**Formation energy and volume per atom in a set of crystals of two elements**

The table below lists the formation energy and volume per atom of 8 crystals of two elements, as calculated with PET-MAD-S 1.6 in UPET. Unlike the other columns, the mean atomic mass is determined by the formula alone and was not calculated.

```
crystal,structure,formation energy (eV/atom),volume per atom (Å³),mean atomic mass (u)
TaRe2,I4/mmm,-0.1756,15.74,184
TaW2,P-3m1,-0.0709,16.54,183
InTe,I4/mcm,-0.3972,33.16,121
SiSn3,P-4m2,0.1165,31.23,96
MoP,rock salt,0.0142,15.18,63
TiZn3,Cu3Au type,-0.2414,14.52,61
AlCu3,Fm-3m,-0.1815,12.04,54
LiZn,Cmmm,-0.2135,14.24,36
```

As a rule, those crystals whose volume per atom is larger also have a mean atomic mass that is higher. Not every pair follows the trend. InTe, whose volume per atom is larger than that of TaRe2 (33.16 Å³ versus 15.74 Å³), has a mean atomic mass of 121 u, which is lower than the 184 u found for TaRe2. The volume per atom is largest for InTe, with 33.16 Å³, and smallest for AlCu3, with 12.04 Å³.